## Defect formation energy and outward shift of the neighbours of point defects in crystals that contain germanium

Listed below are 13 point defects in crystals that contain germanium together with their defect formation energy and outward shift of the neighbours. These values were obtained from calculations with r2SCAN performed in VASP 6.6.1.

| crystal | crystal structure | defect | defect formation energy (eV) | mean outward shift of neighbours (Å) |
|---|---|---|---|---|
| Si15Ge | Amm2 | Si vacancy (site 6 of 8), cell of 31 atoms | 3.801 | 0.000 |
| Si5GeSn2 | R3m | Si-on-Ge antisite, cell of 32 atoms | 0.056 | -0.034 |
| SiGe3Sn2N8 | Pm | Si-on-Ge antisite (site 1 of 3), cell of 28 atoms | -2.736 | -0.091 |
| Ge2SiN4 | I-42d | Si-on-Ge antisite, cell of 28 atoms | -2.455 | -0.092 |
| ZnGeP2 | P-4m2 | Zn vacancy, cell of 31 atoms | 3.034 | -0.191 |
| Hf2NiPtGe2 | P-4m2 | Ni-on-Pt antisite, cell of 24 atoms | 0.919 | -0.071 |
| Si9Ge | Cm | Si vacancy (site 2 of 9), cell of 29 atoms | 4.144 | -0.115 |
| Ge2TeSe | Cm | Se-on-Te antisite (site 1 of 3), cell of 36 atoms | -0.306 | -0.052 |
| Cd2SiGeAs4 | I-4 | As-on-Cd antisite (site 1 of 2), cell of 32 atoms | 2.200 | -0.040 |
| Si4GeC | P3m1 | Si vacancy (site 4 of 4), cell of 23 atoms | 1.765 | -0.186 |
| Si2GeC | R3m | C vacancy (site 1 of 2), cell of 31 atoms | 1.132 | -0.217 |
| SiGe2 | C2/m | Si vacancy (next to 4 Ge), cell of 23 atoms | 2.552 | -0.125 |
| RuGe | CsCl type | Ge-on-Ru antisite, cell of 32 atoms | 4.120 | 0.075 |

The largest outward shift of the neighbours in the table was found for the Ge-on-Ru antisite in RuGe (0.075 Å), the smallest for the C vacancy in Si2GeC (-0.217 Å). No clear relation between the outward shift of the neighbours and the defect formation energy was evident in this table. The defect energies were calculated for neutral defects, with atoms exchanged against the pure elements.